Calculated band gaps of crystals of four elements

With HSE03 in VASP 6.6.1, the band gaps were calculated for 16 crystals of four elements, and the table collects the results. Structural relaxation had been carried out separately, with PBEsol. No calculation is needed for the mean atomic mass, which follows from the formula.

```
crystal,structure,mean atomic mass (u),band gap (eV)
Ga4Bi2SbP,I-42m,106,0.000
AlGaInSb3,P3m1,96,0.432
Zn2HgSeS2,P3m1,79,0.859
Al3In2Sb2As3,R3m,78,0.213
CsK3Pb2O6,Pm,63,2.534
MgCdSeS,P3m1,62,2.588
Ba2ScTaO6,Fm-3m,60,4.375
AlSbSe2O2,Cmmm,56,0.000
ScTaSn2O6,P4/mmm,56,2.244
Hf3Si2GeN8,Pm,55,3.084
HfZn2SnO6,R3,52,4.232
Sr2HfTiO6,P4/m,50,3.713
Y2ScInN4,P2/m,49,1.626
BaHfAl2O6,P2_1/m,47,3.537
Y2ScAlO6,R-3,35,5.875
ZnBe6CdO8,Imm2,22,4.346
```

Ba2ScTaO6 and ZnBe6CdO8 have nearly the same band gap, 4.375 eV and 4.346 eV, but clearly different values of mean atomic mass, 60 u and 22 u. On the whole, the mean atomic mass falls as the band gap rises, though not in every case. The tendency does not hold for Ba2ScTaO6 and Y2ScInN4: the band gap of Ba2ScTaO6 is larger (4.375 eV against 1.626 eV), but its mean atomic mass, 60 u, is higher than that of Y2ScInN4, 49 u. The comparison of Zn2HgSeS2 with AlSbSe2O2 runs counter to the tendency as well: a larger band gap, 0.859 eV as opposed to 0.000 eV, goes with a mean atomic mass that is higher, 79 u as opposed to 56 u. A mean band gap of 0.161 eV holds for the 4 crystals that contain antimony, and one of 3.251 eV for the others.